I used UPET with PET-OMAD-S to calculate the volume per atom, formation energy and density for 11 crystals of space group P-6m2. The table gives the values I obtained. I added the mean atomic mass for comparison. It is taken from the formula and is not an output of the calculations.

<table>
<tr><th>crystal</th><th>volume per atom (Å³)</th><th>formation energy (eV/atom)</th><th>density (g/cm³)</th><th>mean atomic mass (u)</th></tr>
<tr><td>Sc5AlN6</td><td>12.642</td><td>−1.815</td><td>3.676</td><td>27.98</td></tr>
<tr><td>TaNb4P5</td><td>15.515</td><td>−1.079</td><td>7.572</td><td>70.74</td></tr>
<tr><td>Ti2IN</td><td>14.946</td><td>−0.742</td><td>6.573</td><td>59.16</td></tr>
<tr><td>TiBeB</td><td>9.570</td><td>−0.595</td><td>3.915</td><td>22.56</td></tr>
<tr><td>TaNb3C4</td><td>12.933</td><td>−0.432</td><td>8.149</td><td>63.46</td></tr>
<tr><td>HfNbC2</td><td>12.035</td><td>−0.219</td><td>10.190</td><td>73.85</td></tr>
<tr><td>GaIr2Sb</td><td>17.714</td><td>−0.196</td><td>13.497</td><td>143.98</td></tr>
<tr><td>Cd4As2Se</td><td>28.840</td><td>−0.097</td><td>5.581</td><td>96.92</td></tr>
<tr><td>GeSn</td><td>28.527</td><td>0.033</td><td>5.569</td><td>95.67</td></tr>
<tr><td>Ag3Sb</td><td>19.204</td><td>0.153</td><td>9.627</td><td>111.34</td></tr>
<tr><td>BaLu2Zr</td><td>29.369</td><td>0.241</td><td>8.177</td><td>144.62</td></tr>
</table>

When I compared the mean atomic mass with the volume per atom, a higher mean atomic mass was most of the time linked to a larger volume per atom. For HfNbC2 and Ti2IN, the relation is reversed. The mean atomic mass of HfNbC2 is higher (73.85 u against 59.16 u), but its volume per atom is smaller (12.035 Å³ against 14.946 Å³). If I only take the 3 crystals that contain niobium, the mean volume per atom is 13.494 Å³. The other crystals give a mean of 20.102 Å³.